We calculate the density and volume per atom of 11 crystals of space group P4mm with PBE, running VASP, and collect the results in this table. Unlike the other columns, the mean atomic mass follows from the formula rather than from the calculations.

| crystal | density (g/cm³) | mean atomic mass (u) | volume per atom (Å³) |
|---|---|---|---|
| Al3BN2 | 2.05 | 19.96 | 16.2 |
| B3C2 | 2.77 | 11.29 | 6.8 |
| Cs3PtSi | 3.32 | 124.38 | 62.2 |
| CdH6 | 3.94 | 16.92 | 7.1 |
| GeSnTe3 | 5.40 | 114.83 | 35.3 |
| BaTe | 5.64 | 132.47 | 39.0 |
| AuSbSe3 | 6.76 | 111.13 | 27.3 |
| AlCu6 | 7.23 | 58.32 | 13.4 |
| Be2WN3 | 7.31 | 40.65 | 9.2 |
| Be3W2N | 8.55 | 68.12 | 13.2 |
| W2Ge3 | 10.47 | 117.11 | 18.6 |

As a rule, though not without exceptions, the mean atomic mass is higher where the volume per atom is larger. Al3BN2 breaks the pattern relative to Be3W2N. Its volume per atom is larger (16.2 Å³ against 13.2 Å³), while its mean atomic mass is lower (19.96 u against 68.12 u). The volume per atom ranges from 6.8 Å³ for B3C2 to 62.2 Å³ for Cs3PtSi.

Expect slightly low densities here: PBE usually gives volumes a little larger than measured.